## Change in volume per atom, distance to the site's neighbours and density of states near the Fermi level of point defects in crystals that contain silicon

We calculated the change in volume per atom, distance to the site's neighbours and density of states near the Fermi level of 10 point defects in crystals that contain silicon with WC, using GPAW. The results are shown in the table below.

| crystal | crystal structure | defect | change in volume (%) | mean distance to neighbours (Å) | DOS within 0.4 eV of the Fermi level (states/eV per atom) |
|---|---|---|---|---|---|
| BaSi2 | CdI2 type | 16.7% Ta | -3.0 | 2.736 | 0.48 |
| NbSiC2 | P3m1 | 25% N | -2.4 | 2.024 | 0.39 |
| V3Si | Pm-3n | 16.7% Cr | -2.3 | 2.688 | 1.15 |
| PtSi | Pnma | 25% Al | 0.5 | 2.626 | 0.21 |
| ZrCuSiAs | P4/nmm | 25% Ga | 0.6 | 2.723 | 0.21 |
| MoSiC2 | P3m1 | 25% Nb | 1.3 | 2.099 | 0.31 |
| RuSi | CsCl type | 12.5% Pd | 1.5 | 2.566 | 0.36 |
| TiNiSi2 | P4/mmm | 25% Pd | 3.1 | 2.697 | 0.50 |
| Co2NiSi6 | P-3m1 | 16.7% As | 4.4 | 2.376 | 0.29 |
| TiTaSi2Ge2 | C2 | 25% In | 5.2 | 2.838 | 0.30 |

In this table, the change in volume per atom and the distance to the site's neighbours do not seem to be related in any clear way. Of all the crystals in the table, TiTaSi2Ge2 with 25% In has the largest distance to the site's neighbours, at 2.838 Å, and NbSiC2 with 25% N has the smallest distance to the site's neighbours, at 2.024 Å.